### Table of band gap, lattice parameter c and volume per atom for crystals of space group P-4m2

I calculated the band gap, lattice parameter c and volume per atom of 8 crystals of space group P-4m2 with PW91 in Quantum ESPRESSO, and the table below lists the results. The column with mean atomic mass is taken from the formula, not from any calculation.

| crystal | band gap (eV) | mean atomic mass (u) | c (Å) | volume per atom (Å³) |
|---|---|---|---|---|
| Mg2CdAs2 | 0.00 | 62.17 | 7.1078 | 22.1 |
| Na2InAgP2 | 0.00 | 55.10 | 7.1800 | 21.9 |
| Na2LiInP2 | 0.41 | 38.28 | 7.0896 | 21.0 |
| Na2InAuP2 | 0.00 | 69.95 | 7.1926 | 21.7 |
| LuNbO4 | 1.82 | 55.31 | 5.3249 | 11.2 |
| YTaO4 | 2.46 | 55.64 | 5.4278 | 11.6 |
| ZrHfO4 | 4.28 | 55.62 | 5.2533 | 11.4 |
| Na2InCuP2 | 0.00 | 47.72 | 7.1194 | 20.3 |

On the whole, the band gap is smaller where the lattice parameter c is larger. Compare YTaO4 with LuNbO4: the first has the larger lattice parameter c (5.4278 Å against 5.3249 Å) and still the larger band gap (2.46 eV against 1.82 eV). The 3 crystals that contain oxygen have a mean band gap of 2.85 eV, the others one of 0.08 eV.

As a rule, band gaps from PW91 fall short of the measured ones.